# A look at the maximum atomic spin moments of crystals that contain oxygen

For this comparison I took 9 crystals that contain oxygen and calculated their maximum atomic spin moments with r2SCAN, using VASP. All structures were first relaxed with PBE+U, and the calculations start from those. The mean atomic mass in the table follows from the formula alone, not from any calculation.

```
crystal,structure,max. spin moment of an atom (μB),mean atomic mass (u)
VFeOF5,P3_1,4.3,27
Na2Cr3NiO8,R-3m,2.3,28
K2Ti3VO9,C2/m,1.0,28
Mg4MnNi3O8,R-3m,4.5,29
NaCoGe3O8,Pc,3.0,33
LaMn7O12,C2/m,3.9,36
La3Fe5SnO14,P321,4.0,45
Cs4V5O12,P-3m1,2.5,47
La3VO6,Cmc2_1,1.8,56
```

Of all the crystals in the table, Mg4MnNi3O8 has the largest maximum atomic spin moment, 4.5 μB. The smallest maximum atomic spin moment, 1.0 μB, belongs to K2Ti3VO9. The maximum atomic spin moment tells me little about the mean atomic mass here. The two do not seem to be related in any clear way. Averaging the maximum atomic spin moment gives 2.4 μB for the 4 crystals that contain vanadium and 3.5 μB for all the others.